**Young's modulus, elastic constant C33 and transverse speed of sound for crystals that contain tellurium**

For 9 crystals that contain tellurium I ran PET-MAD-S 1.6 calculations in UPET. The table shows the resulting Young's modulus, elastic constant C33 and transverse speed of sound.

| crystal | structure | Young's modulus (GPa) | C33 (GPa) | transverse speed of sound (km/s) |
|---|---|---|---|---|
| Sc5GeTe4 | I4/m | 87.76 | 154.91 | 2.523 |
| Zn3TeSeS | P3m1 | 75.64 | 114.01 | 2.397 |
| Ga2TeSe2 | I4_1md | 45.16 | 42.99 | 1.960 |
| KLaTe2 | R-3m | 39.01 | 36.16 | 1.850 |
| InCuTe2 | P3m1 | 45.65 | 90.52 | 1.697 |
| SnPb5TeSe5 | P3m1 | 57.16 | 63.17 | 1.696 |
| Cd8Te4SeS3 | P3m1 | 33.99 | 75.21 | 1.514 |
| HgCdTe2 | P3m1 | 37.08 | 69.61 | 1.441 |
| LiInTe2 | P3m1 | 23.90 | 38.36 | 1.372 |

I see a tendency for a higher Young's modulus to come with a higher transverse speed of sound, with a few entries that don't follow it. I'd point to SnPb5TeSe5 and Ga2TeSe2 as one exception. The Young's modulus is 57.16 GPa for SnPb5TeSe5 and 45.16 GPa for Ga2TeSe2, while the transverse speed of sound is 1.696 km/s for SnPb5TeSe5 and 1.960 km/s for Ga2TeSe2, so the transverse speed of sound of SnPb5TeSe5 is lower despite its higher Young's modulus. The Young's modulus ranges from 23.90 GPa for LiInTe2 up to 87.76 GPa for Sc5GeTe4.